### Point defects in crystals that contain bismuth: distance to the site's neighbours and change in volume per atom

This table summarizes calculated values of distance to the site's neighbours and change in volume per atom for 9 point defects in crystals that contain bismuth. Each value comes from PET-MAD-S 1.6, as implemented in UPET.

```json
[
  {"crystal": "MoBi6O12", "crystal structure": "R-3", "defect": "8.33% S", "mean distance to neighbours (Å)": 2.68, "change in volume (%)": 8.5},
  {"crystal": "LuNiBi", "crystal structure": "half-Heusler", "defect": "25% Au", "mean distance to neighbours (Å)": 2.88, "change in volume (%)": 5.8},
  {"crystal": "BiAsSe", "crystal structure": "Pnma", "defect": "Te-doped, cell of 24 atoms", "mean distance to neighbours (Å)": 2.84, "change in volume (%)": 1.3},
  {"crystal": "CsBi2", "crystal structure": "cubic Laves", "defect": "Mg-doped, cell of 24 atoms", "mean distance to neighbours (Å)": 3.17, "change in volume (%)": 1.1},
  {"crystal": "La2BiO2", "crystal structure": "I4/mmm", "defect": "Sb-doped, cell of 25 atoms", "mean distance to neighbours (Å)": 3.96, "change in volume (%)": 0.3},
  {"crystal": "Ga3BiAs2", "crystal structure": "Cm", "defect": "25% Ge", "mean distance to neighbours (Å)": 2.42, "change in volume (%)": -0.4},
  {"crystal": "Nb6BiSb", "crystal structure": "Pm-3", "defect": "Si-doped, cell of 32 atoms", "mean distance to neighbours (Å)": 2.89, "change in volume (%)": -1.1},
  {"crystal": "La4BiSb", "crystal structure": "I4mm", "defect": "As-doped, cell of 30 atoms", "mean distance to neighbours (Å)": 3.30, "change in volume (%)": -1.2},
  {"crystal": "PtBi", "crystal structure": "NiAs type", "defect": "12.5% Sn", "mean distance to neighbours (Å)": 2.79, "change in volume (%)": -1.5}
]
```

For these crystals, the change in volume per atom and the distance to the site's neighbours appear to vary independently of one another. The largest distance to the site's neighbours in the table belongs to Sb-doped La2BiO2 (3.96 Å), and the smallest to Ga3BiAs2 with 25% Ge (2.42 Å).